### Calculated density of states near the Fermi level and distance to the site's neighbours across point defects in crystals that contain tungsten

Calculations with PBE in Quantum ESPRESSO 7.5 supply the density of states near the Fermi level and distance to the site's neighbours of 8 point defects in crystals that contain tungsten, which the following table sets side by side.

```
crystal	crystal structure	defect	DOS within 0.4 eV of the Fermi level (states/eV per atom)	mean distance to neighbours (Å)
Nb3W	Pmmm	16.7% Ta, −0.8% biaxial strain in the (100) plane	1.02	2.822
ZrHfW4	F-43m	Mo-doped, cell of 24 atoms	0.51	3.180
WMoN2	Pmm2	25% Sb	0.45	2.415
WB2	P6_3/mmc	12.5% Cl	0.37	2.549
TiAl6W	P4/mmm	Sc-doped, cell of 32 atoms	0.36	2.841
NbV2WSi8	Pmmm	Mn-doped, cell of 24 atoms	0.34	2.565
WMoB4	P-6m2	25% V	0.31	2.264
Ti3WC4	R-3m	6.25% B	0.29	2.201
```

Crystals with a larger distance to the site's neighbours mostly have a higher density of states near the Fermi level as well. The trend does not hold for Sc-doped TiAl6W and WMoN2 with 25% Sb. The distance to the site's neighbours of Sc-doped TiAl6W (2.841 Å) exceeds that of WMoN2 with 25% Sb (2.415 Å), while the density of states near the Fermi level of Sc-doped TiAl6W (0.36 states/eV per atom) is lower than the 0.45 states/eV per atom of WMoN2 with 25% Sb. Similar distances to the site's neighbours do not guarantee similar densities of states near the Fermi level. Nb3W with 16.7% Ta has 2.822 Å and 1.02 states/eV per atom, while Sc-doped TiAl6W has 2.841 Å and 0.36 states/eV per atom. The distance to the site's neighbours ranges from 2.201 Å for Ti3WC4 with 6.25% B up to 3.180 Å for Mo-doped ZrHfW4.